The following table gathers calculated ionisation energy, electron affinity and band gap for 10 films with (11-20) faces. The calculations were performed in CP2K at the PBEsol level. The crystal structures had previously been relaxed with r2SCAN.

```
crystal	crystal structure	film	ionisation energy (eV)	electron affinity (eV)	band gap (eV)
Zn4SeS3(11-20)	P3m1	5.7 Å	6.16	3.577	2.58
MgZnO2(11-20)	R3m	4.8 Å	5.57	3.599	1.97
BaSrO2(11-20)	P-6m2	9.1 Å	2.15	1.088	1.06
GaInAs2(11-20)	P3m1	10.4 Å	5.01	4.127	0.88
Al2SbAs(11-20)	P3m1	10.4 Å	4.95	3.877	1.07
Li5NCl2(11-20)	R-3m	7.2 Å	3.70	2.004	1.70
LiNbO3(11-20)	R3c	5.1 Å	6.39	2.799	3.60
Ga2BSbAs2(11-20)	P3m1	9.7 Å	4.79	4.235	0.55
Ga2In3As3P2(11-20)	R3m	4.1 Å	5.25	3.593	1.65
LiBC(11-20)	P6_3/mmc	5.5 Å	4.30	3.540	0.76
```

No crystal in the table exceeds LiNbO3(11-20) in band gap (3.60 eV), and none falls below Ga2BSbAs2(11-20) (0.55 eV). The ionisation energy and the band gap broadly rise together: where the one is higher, the other is usually larger as well. The tendency does not hold for GaInAs2(11-20) and Li5NCl2(11-20). Although the ionisation energy of GaInAs2(11-20) is higher (5.01 eV as against 3.70 eV), its band gap of 0.88 eV is smaller than the 1.70 eV of Li5NCl2(11-20).